# Calculated maximum zone-centre phonon frequency without LO shift, mean nearest-neighbour distance and minimum optical phonon frequency for crystals with the Heusler structure

Listed are 9 crystals with the Heusler structure. For each, maximum zone-centre phonon frequency without LO shift, mean nearest-neighbour distance and minimum optical phonon frequency were calculated with SevenNet-l3i5, using SevenNet 0.13.0.

| crystal | max. phonon at Γ, no LO shift (cm⁻¹) | mean nearest-neighbour distance (Å) | min. optical phonon at Γ (cm⁻¹) |
|---|---|---|---|
| Li2InPb | 222.1 | 3.021 | 61 |
| CuAg2Sn | 118.8 | 2.868 | 85 |
| Li2InCd | 279.3 | 2.902 | 62 |
| AlNiRu2 | 274.5 | 2.564 | 168 |
| Cr2CoPb | 214.2 | 2.706 | 34 |
| Ni2ReSn | 178.4 | 2.638 | 115 |
| MnNi2Si | 233.7 | 2.461 | 137 |
| Ta2IrW | 103.4 | 2.783 | 21 |
| Mn2FeSi | 326.5 | 2.425 | 177 |

Mean nearest-neighbour distance: maximum 3.021 Å for Li2InPb, minimum 2.425 Å for Mn2FeSi. Mean nearest-neighbour distance and minimum optical phonon frequency tend to move in opposite directions across the table. One exception: mean nearest-neighbour distance is 3.021 Å for Li2InPb and 2.783 Å for Ta2IrW, while minimum optical phonon frequency is 61 cm⁻¹ for Li2InPb and 21 cm⁻¹ for Ta2IrW, so the minimum optical phonon frequency of Li2InPb is higher despite its larger mean nearest-neighbour distance.